For 10 crystals that contain oxygen, the band gap and effective electron mass given here were obtained from calculations with LDA, performed in GPAW 26.7.0. The atomic positions and cell shapes were taken from earlier relaxations carried out with PBE. Band gaps from LDA are, as a rule, somewhat smaller than the measured ones.

| crystal | structure | band gap (eV) | electron mass (mₑ) |
|---|---|---|---|
| TiSn3O8 | Immm | 1.388 | 0.29 |
| TaAgO3 | cubic perovskite | 1.493 | 0.32 |
| HfSi2GeO8 | I-4m2 | 1.172 | 0.36 |
| Sn2CO6 | C222 | 1.398 | 0.46 |
| HfTeO5 | Pnma | 1.426 | 0.56 |
| Sc3BiSe2O4 | Amm2 | 0.825 | 0.77 |
| Li8TiGeO8 | Amm2 | 4.348 | 0.92 |
| LaMgTlMoO6 | F-43m | 1.104 | 0.94 |
| MgMoPb2O6 | I4/m | 1.426 | 0.97 |
| TiSiO4 | Pnc2 | 2.145 | 2.22 |

The band gap does not follow the effective electron mass in any recognizable way across the crystals listed. Among the crystals in the table, Li8TiGeO8 has the largest band gap, at 4.348 eV, and Sc3BiSe2O4 has the smallest band gap, at 0.825 eV. On average, the band gap is 2.627 eV for the 3 crystals that contain titanium and 1.263 eV for the others.